# Ionisation energy, band gap and electron affinity for a set of single layers

For 12 single layers, the ionisation energy, band gap and electron affinity were calculated with rSCAN using VASP. The values are given below. The crystal structures had been relaxed beforehand with r2SCAN, a different method from the one used here.

| crystal | ionisation energy (eV) | band gap (eV) | electron affinity (eV) |
|---|---|---|---|
| ZrSn2Se6 | 6.29 | 0.61 | 5.68 |
| ZrSn2Se5S | 6.37 | 0.70 | 5.67 |
| Bi2Sb4Se9 | 5.78 | 0.75 | 5.03 |
| GaIn5Te6 | 5.63 | 1.70 | 3.94 |
| SbBrO | 7.09 | 2.02 | 5.07 |
| BiSbBr2O2 | 7.06 | 2.10 | 4.96 |
| AsTeCl | 6.11 | 2.13 | 3.98 |
| BiTeCl | 6.34 | 2.13 | 4.21 |
| ScTeCl | 7.28 | 2.31 | 4.97 |
| GaTeCl | 6.93 | 2.70 | 4.24 |
| BiBrO | 7.65 | 2.83 | 4.82 |
| ZnSiCl6 | 7.95 | 4.38 | 3.57 |

On the whole, band gap increases along with ionisation energy: where the ionisation energy is higher, the band gap is usually larger too. A counterexample is given by ZrSn2Se6 and GaIn5Te6. Although ZrSn2Se6 has the higher ionisation energy (6.29 eV against 5.63 eV), a smaller band gap is obtained for it (0.61 eV against 1.70 eV). Although the ionisation energy is nearly equal for ZrSn2Se6 (6.29 eV) and BiTeCl (6.34 eV), their band gap differs clearly: 0.61 eV against 2.13 eV.